## Comparing minimum direct gap and ionisation energy across films that contain magnesium

This table covers 11 films that contain magnesium. For each one it gives the minimum direct gap and ionisation energy. We calculated these with HSE06, using VASP 6.6.1. The structures used here come from an earlier relaxation with PBEsol.

| crystal | crystal structure | film | minimum direct gap (eV) | ionisation energy (eV) |
|---|---|---|---|---|
| Mg4SiGe(11-20) | R-3m | 11.2 Å | 0.62 | 4.18 |
| CaMgSi(010) | Pnma | 11.0 Å | 0.62 | 3.59 |
| MgHg2Te2S(100) | Imm2 | 6.7 Å | 1.39 | 5.53 |
| Mg5TeS4(100) | I-4m2 | 8.3 Å | 2.75 | 5.67 |
| Mg5Si5As8P2(11-20) | – | 10 Å, P at the surface | 1.05 | 5.16 |
| Mg2SnS3(010) | Immm | 8.2 Å | 1.81 | 4.70 |
| Mg3ZnO4(11-20) | R-3m | 4.5 Å | 2.09 | 5.25 |
| MgO(10-10) | wurtzite | 11.4 Å | 4.49 | 6.54 |
| MgZn3O4(11-20) | P3m1 | 8.1 Å | 3.34 | 6.97 |
| Mg2AsCl(11-20) | R3m | 8.7 Å | 1.68 | 5.71 |
| MgGeO3(100) | C2/m | 6.2 Å | 5.43 | 9.20 |

In the table, the ionisation energy ranges from 3.59 eV for CaMgSi(010) to 9.20 eV for MgGeO3(100). So MgGeO3(100) has the highest ionisation energy and CaMgSi(010) the lowest ionisation energy. Crystals with a larger minimum direct gap mostly have a higher ionisation energy as well. This is a trend, not a strict rule.

Mg2SnS3(010) does not fit the trend when compared with MgHg2Te2S(100). It has the larger minimum direct gap of the two (1.81 eV and 1.39 eV). However, its ionisation energy is lower (4.70 eV and 5.53 eV). Mg3ZnO4(11-20) and Mg2AsCl(11-20) are also an exception. Mg3ZnO4(11-20) has the larger minimum direct gap (2.09 eV against 1.68 eV), but its ionisation energy is lower (5.25 eV against 5.71 eV).